Maximum shift of a host atom and defect formation energy of point defects in crystals that contain molybdenum: calculated values

Listed below are 13 point defects in crystals that contain molybdenum with their maximum shift of a host atom and defect formation energy. These are calculated values, obtained with MACE-MPA-0 in MACE 0.3.16.

```
crystal,crystal structure,defect,max. shift of a host atom (Å),defect formation energy (eV)
Cs2MoCl6,Fm-3m,"Cs interstitial, cell of 37 atoms",1.77,-2.125
MoSiN2,P3m1,"Mo interstitial, cell of 37 atoms",1.75,3.552
Al5CuMo2,P4/mmm,"Al-on-Mo antisite (next to 12 Al), cell of 32 atoms",0.20,1.309
Mo2N,P6_3/mmc,"Mo vacancy, cell of 23 atoms",0.19,2.151
Al8Mo3,C2/m,"Mo vacancy (12-fold site), cell of 32 atoms",0.17,0.484
TiMo3N4,P-6m2,"Mo vacancy (site 1 of 2), +1.5% biaxial strain in the (0001) plane, cell of 31 atoms",0.17,1.007
Ti3Al8Mo,Imm2,"Al vacancy (site 6 of 8), cell of 23 atoms",0.12,1.729
Ta2WMoC4,Amm2,"Ta vacancy (site 1 of 2), cell of 23 atoms",0.12,4.268
TiTaMo2Si8,C222,"Mo vacancy, cell of 23 atoms",0.12,3.176
NbMo,Cmmm,"Nb vacancy, cell of 31 atoms",0.06,3.139
MoAsP,Cm,"Mo-on-As antisite (6-fold site), cell of 36 atoms",0.06,1.707
NbMoN2,P3m1,"Mo-on-Nb antisite (site 2 of 2), cell of 32 atoms",0.06,1.270
GaMo3,Pm-3n,"Mo-on-Ga antisite, cell of 32 atoms",0.02,0.438
```

I see no clear relation between the defect formation energy and the maximum shift of a host atom in this table. The defect formation energy is highest for the Ta vacancy in Ta2WMoC4 and lowest for the Cs interstitial in Cs2MoCl6, at 4.268 eV and −2.125 eV.

The defect energies are for neutral defects, with atoms exchanged with the pure elements.